**Ionisation energy, electron affinity and minimum direct gap of films with (001) faces that contain selenium**

Listed here are 9 films with (001) faces that contain selenium together with their ionisation energy, electron affinity and minimum direct gap, each value having been calculated at the HSE06@PBE level in GPAW. The underlying structures are those obtained from an earlier relaxation with PBEsol.

| crystal | crystal structure | film | ionisation energy (eV) | electron affinity (eV) | minimum direct gap (eV) |
|---|---|---|---|---|---|
| Zr3Hf3Se4O8(001) | – | 8 Å, Se at the surface | 7.0 | 4.3 | 2.6 |
| Ca3Mo3Se4O8(001) | – | 8 Å, Se at the surface | 6.2 | 4.1 | 2.1 |
| BaSeS3(001) | P2_1/m | 13.6 Å | 5.5 | 3.5 | 2.0 |
| RuSe2(001) | Pa-3 | 5.9 Å | 5.4 | 4.2 | 1.2 |
| CaSe(001) | rock salt | 14.7 Å | 5.3 | 2.1 | 3.2 |
| PdPtSe2S2(001) | P2_1/c | 11.2 Å | 5.3 | 4.9 | 0.5 |
| PbSe(001) | rock salt | 12.2 Å | 4.6 | 3.4 | 1.3 |
| KHgSe(001) | – | 7 Å, K at the surface | 3.6 | 2.1 | 1.8 |
| CsHgSe(001) | – | 7 Å, Cs at the surface | 2.7 | 1.1 | 1.8 |

As a rule, those crystals whose electron affinity is larger also have an ionisation energy that is higher. Not every pair follows the trend. PdPtSe2S2(001), whose electron affinity is larger than that of Ca3Mo3Se4O8(001) (4.9 eV versus 4.1 eV), has an ionisation energy of 5.3 eV, which is lower than the 6.2 eV found for Ca3Mo3Se4O8(001). Of all the entries, PdPtSe2S2(001) shows the largest electron affinity (4.9 eV) and CsHgSe(001) the smallest (1.1 eV).